## Hafnium vacancies: defect formation energy and outward shift of the neighbours

This table holds defect formation energy and outward shift of the neighbours for 9 hafnium vacancies, all calculated in MACE 0.3.16 at the MACE-MPA-0+D3(BJ) level.

| crystal | crystal structure | defect | defect formation energy (eV) | mean outward shift of neighbours (Å) |
|---|---|---|---|---|
| ZrHf2TiO8 | Pm | Hf vacancy (site 1 of 2), cell of 23 atoms | 14.969 | 0.175 |
| ZrHf3O8 | I-42m | Hf vacancy (site 1 of 2), cell of 23 atoms | 16.466 | 0.242 |
| Zr3HfO8 | P-4m2 | Hf vacancy, cell of 47 atoms | 16.067 | 0.427 |
| HfSe2 | CdI2 type | Hf vacancy, −0.5% biaxial strain in the (0001) plane, cell of 26 atoms | 2.069 | 0.002 |
| Zr2Hf3Se10 | P-3m1 | Hf vacancy (site 1 of 2), cell of 44 atoms | 7.301 | -0.170 |
| HfPtS4 | C2/m | Hf vacancy, cell of 35 atoms | 5.961 | -0.372 |
| Zr3Hf3N8 | Imm2 | Hf vacancy (6-fold site), cell of 27 atoms | 10.080 | 0.179 |
| Hf2CoAuSn2 | R3m | Hf vacancy (4-fold site), cell of 23 atoms | 2.646 | 0.039 |
| HfGeO4 | Cmmm | Hf vacancy, cell of 23 atoms | 15.601 | 0.078 |

- At the top of the outward shift of the neighbours range is the Hf vacancy in Zr3HfO8 with 0.427 Å. At the bottom is the Hf vacancy in HfPtS4 with -0.372 Å.
- The table shows a tendency for defect formation energy to follow outward shift of the neighbours. Crystals with a larger outward shift of the neighbours mostly have a higher defect formation energy.
- The tendency does not hold for the Hf vacancy in HfSe2 and the Hf vacancy in HfPtS4. Despite a larger outward shift of the neighbours (0.002 Å against -0.372 Å), the Hf vacancy in HfSe2 has a lower defect formation energy, 2.069 eV against 5.961 eV.
- The 4 crystals that contain oxygen have a mean outward shift of the neighbours of 0.230 Å. The others average -0.064 Å.

The defects are treated as neutral, with energies for atom exchange against the pure elements.